Below are 21 crystals that contain vanadium. The columns give their density of states near the Fermi level and maximum zone-centre phonon frequency without LO shift. These values come from PBE calculations in VASP. Unlike the other values, the mean atomic mass is not computed. It comes from the formula alone.

\begin{tabular}{lrrr}
\hline
crystal & mean atomic mass (u) & DOS within 0.2 eV of the Fermi level (states/eV per atom) & max. phonon at Γ, no LO shift (cm⁻¹) \\
\hline
V2B (CdI2 type) & 38 & 0.811 & 649 \\
TiVGe2 (Pmm2) & 61 & 0.670 & 332 \\
VH (rock salt) & 26 & 0.811 & 996 \\
NbVCO (R3m) & 43 & 0.455 & 720 \\
ZrVSi2 (R-3m) & 50 & 0.842 & 388 \\
V2RuRe (Heusler) & 97 & 0.977 & 240 \\
ScVH2 (Pmmm) & 24 & 0.592 & 1437 \\
V2CN (P4/mmm) & 32 & 0.670 & 594 \\
Ta2VSi6 (C222) & 65 & 0.400 & 415 \\
V2H (C222) & 34 & 0.685 & 1509 \\
VAlB4 (Pmmm) & 20 & 0.323 & 950 \\
Ti3VB4 (Pm) & 30 & 0.493 & 786 \\
NbVBC (R3m) & 42 & 0.490 & 690 \\
VAl2 (P6/mmm) & 35 & 0.956 & 397 \\
V2C (CdI2 type) & 38 & 0.528 & 680 \\
V6SnSb (Pm-3) & 68 & 0.966 & 261 \\
VWO4 (Cmmm) & 50 & 0.442 & 675 \\
VMoC2 (P4/mmm) & 43 & 0.573 & 595 \\
VCoP2 (P6\_3/mmc) & 43 & 0.592 & 374 \\
VSi2 (Fddd) & 36 & 0.496 & 465 \\
V2Mn (CdI2 type) & 52 & 0.761 & 294 \\
\hline
\end{tabular}

Crystals with a higher maximum zone-centre phonon frequency without LO shift mostly have a lower mean atomic mass. This is a tendency, not a strict rule. Compare NbVCO with V2CN. The maximum zone-centre phonon frequency without LO shift is higher for NbVCO, at 720 cm⁻¹ against 594 cm⁻¹. The mean atomic mass of NbVCO, 43 u, is nevertheless higher than that of V2CN, 32 u.